### Computed substitution energy and change in volume per atom across silicon-doped crystals

Here are calculated values for 17 silicon-doped crystals, covering substitution energy and change in volume per atom, obtained with r2SCAN using VASP.

<table>
<tr><th>crystal</th><th>crystal structure</th><th>defect</th><th>substitution energy (eV)</th><th>change in volume (%)</th></tr>
<tr><td>YScInN3</td><td>I4mm</td><td>Si-doped, cell of 30 atoms</td><td>4.4</td><td>6.37</td></tr>
<tr><td>GaIn3N4</td><td>P3m1</td><td>Si-doped, cell of 32 atoms</td><td>3.8</td><td>3.85</td></tr>
<tr><td>CdTe</td><td>wurtzite</td><td>Si-doped, cell of 36 atoms</td><td>3.7</td><td>−1.51</td></tr>
<tr><td>Al2CdS4</td><td>I-4</td><td>Si-doped, cell of 35 atoms</td><td>3.5</td><td>0.62</td></tr>
<tr><td>LiMgSb</td><td>half-Heusler</td><td>Si-doped, cell of 24 atoms</td><td>2.0</td><td>−2.19</td></tr>
<tr><td>InCuSe2</td><td>I-42d</td><td>Si-doped, cell of 32 atoms</td><td>2.0</td><td>−1.04</td></tr>
<tr><td>Cr23C6</td><td>Fm-3m</td><td>Si-doped, cell of 29 atoms</td><td>1.8</td><td>3.75</td></tr>
<tr><td>AlIn5As4P2</td><td>Pm</td><td>Si-doped, cell of 24 atoms</td><td>1.8</td><td>−0.27</td></tr>
<tr><td>AlIr</td><td>CsCl type</td><td>Si-doped, cell of 32 atoms</td><td>1.7</td><td>−0.17</td></tr>
<tr><td>AlGa3SbAs3</td><td>Pmm2</td><td>Si-doped, cell of 32 atoms</td><td>1.7</td><td>−0.17</td></tr>
<tr><td>In3SbAsP</td><td>Pm</td><td>Si-doped, cell of 24 atoms</td><td>1.5</td><td>−0.63</td></tr>
<tr><td>Mg4PbAs2P2</td><td>P4/mmm</td><td>Si-doped, cell of 36 atoms</td><td>1.0</td><td>0.00</td></tr>
<tr><td>BaGa2H2</td><td>P-3m1</td><td>Si-doped, cell of 30 atoms</td><td>0.6</td><td>−0.86</td></tr>
<tr><td>TiAl6Mo</td><td>P4/mmm</td><td>Si-doped, cell of 32 atoms</td><td>0.1</td><td>−0.61</td></tr>
<tr><td>Be2AlGaIr4</td><td>R-3m</td><td>Si-doped, cell of 32 atoms</td><td>−0.1</td><td>−0.48</td></tr>
<tr><td>GaFe</td><td>CsCl type</td><td>Si-doped, cell of 32 atoms</td><td>−0.3</td><td>−0.26</td></tr>
<tr><td>Al3BAs2P2</td><td>P3m1</td><td>Si-doped, cell of 32 atoms</td><td>−0.5</td><td>2.48</td></tr>
</table>

There is no obvious connection between the change in volume per atom and the substitution energy across these crystals. Taking only the 5 crystals that contain indium, the average substitution energy is 2.7 eV, compared with 1.3 eV for those that do not.

All defects here are neutral, with energies given for atoms exchanged with the pure elements.